The table lists density of states near the Fermi level and maximum atomic spin moment for 10 crystals that contain aluminium, calculated with PBE in VASP 6.6.1.

\begin{tabular}{lrrr}
\hline
crystal & structure & DOS within 0.2 eV of the Fermi level (states/eV per atom) & max. spin moment of an atom (μB) \\
\hline
Mn2AlBi & Pmn2\_1 & 1.051 & 3.1 \\
AlCo2Cu2 & I4/mmm & 0.983 & 0.7 \\
TiAl2Co2 & I4/mmm & 0.880 & 1.3 \\
TiAlP2 & P-4m2 & 0.769 & 0.6 \\
AlFe6PN2 & I-42m & 0.648 & 1.7 \\
MnAlCoSn & F-43m & 0.623 & 3.2 \\
Al4Co3Ni & Im-3m & 0.542 & 0.3 \\
MnAlCoCu & P4mm & 0.463 & 3.4 \\
MnAl2Ag & P4/mmm & 0.456 & 2.1 \\
LaTiAl2O6 & P4/mmm & 0.203 & 1.0 \\
\hline
\end{tabular}

In this table, density of states near the Fermi level and maximum atomic spin moment show no clear relation to each other. Among these crystals, MnAlCoCu has the largest maximum atomic spin moment, 3.4 μB, and Al4Co3Ni has the smallest, 0.3 μB. Among the 4 crystals that contain manganese, the maximum atomic spin moment averages 3.0 μB. For the remaining crystals, the average is 0.9 μB. MnAlCoCu and MnAl2Ag have nearly the same density of states near the Fermi level (0.463 states/eV per atom and 0.456 states/eV per atom), yet their maximum atomic spin moments differ clearly: 3.4 μB and 2.1 μB.